Elk was used to calculate density of states near the Fermi level and Fermi velocity at the LDA level for 12 crystals of three elements, and the table reports the values obtained. The crystal structures were relaxed beforehand with PBEsol. Mean atomic masses are obtained from the formulas, not from the calculations.

| crystal | DOS within 0.2 eV of the Fermi level (states/eV per atom) | mean Fermi velocity (×10⁵ m/s) | mean atomic mass (u) |
|---|---|---|---|
| LiAlAg2 (Heusler) | 0.27 | 12.2 | 62 |
| Li2AgSn (F-43m) | 0.26 | 10.1 | 60 |
| Li2GaRh (F-43m) | 0.33 | 7.7 | 47 |
| Ga2IrRu (Heusler) | 0.33 | 7.2 | 108 |
| HfTaC2 (P-3m1) | 0.30 | 6.0 | 96 |
| LiLaAg2 (P4/mmm) | 0.64 | 5.3 | 90 |
| NbMoN2 (P-6m2) | 0.43 | 4.1 | 54 |
| TiMoH (Amm2) | 0.67 | 4.1 | 48 |
| Ti2SiSn (P-6m2) | 0.84 | 3.9 | 61 |
| WSiC2 (R3m) | 0.39 | 3.4 | 59 |
| TiAlRu2 (Heusler) | 0.88 | 3.4 | 69 |
| TiTaC (P3m1) | 0.97 | 2.7 | 80 |

Density of states near the Fermi level ranges from 0.26 states/eV per atom for Li2AgSn to 0.97 states/eV per atom for TiTaC. In general, where the Fermi velocity is higher, the density of states near the Fermi level is lower.

Compare TiMoH (Fermi velocity 4.1 ×10⁵ m/s, density of states near the Fermi level 0.67 states/eV per atom) with WSiC2 (Fermi velocity 3.4 ×10⁵ m/s, density of states near the Fermi level 0.39 states/eV per atom). Here the crystal with the higher Fermi velocity has the higher density of states near the Fermi level. Splitting the table into the 4 crystals that contain titanium and the remainder gives mean densities of states near the Fermi level of 0.84 states/eV per atom and 0.37 states/eV per atom, respectively.